### Computed density of states near the Fermi level, outward shift of the neighbours and defect formation energy across hafnium vacancies in crystals that contain tellurium

Below are 7 hafnium vacancies in crystals that contain tellurium with their density of states near the Fermi level, outward shift of the neighbours and defect formation energy. All values were calculated with r2SCAN+D3(BJ) using VASP 6.6.1.

| crystal | crystal structure | defect | DOS within 0.4 eV of the Fermi level (states/eV per atom) | mean outward shift of neighbours (Å) | defect formation energy (eV) |
|---|---|---|---|---|---|
| ZrHfTeSe3 | P3m1 | Hf vacancy, cell of 23 atoms | 0.19 | 0.115 | 5.2 |
| HfTeSe | P3m1 | Hf vacancy, cell of 26 atoms | 0.21 | 0.135 | 5.3 |
| Hf4TeSe7 | P3m1 | Hf vacancy (site 4 of 4), cell of 35 atoms | 0.29 | -0.087 | 8.1 |
| HfPtTe2Se2 | P3m1 | Hf vacancy, cell of 23 atoms | 0.30 | 0.100 | 5.2 |
| HfSiTe | P4/nmm | Hf vacancy, cell of 23 atoms | 0.34 | -0.025 | 4.7 |
| HfTe2 | CdI2 type | Hf vacancy, cell of 26 atoms | 0.36 | 0.005 | 4.9 |
| HfTaTe4 | P-3m1 | Hf vacancy, cell of 23 atoms | 0.58 | -0.048 | 4.6 |

As a tendency, a higher defect formation energy goes with a lower density of states near the Fermi level. Compare the Hf vacancy in Hf4TeSe7 with the Hf vacancy in ZrHfTeSe3: the defect formation energy is 8.1 eV against 5.2 eV, so higher for the Hf vacancy in Hf4TeSe7, while the density of states near the Fermi level of the Hf vacancy in Hf4TeSe7 is higher, 0.29 states/eV per atom against 0.19 states/eV per atom. All defects are neutral. Their energies refer to atoms exchanged with the pure elements.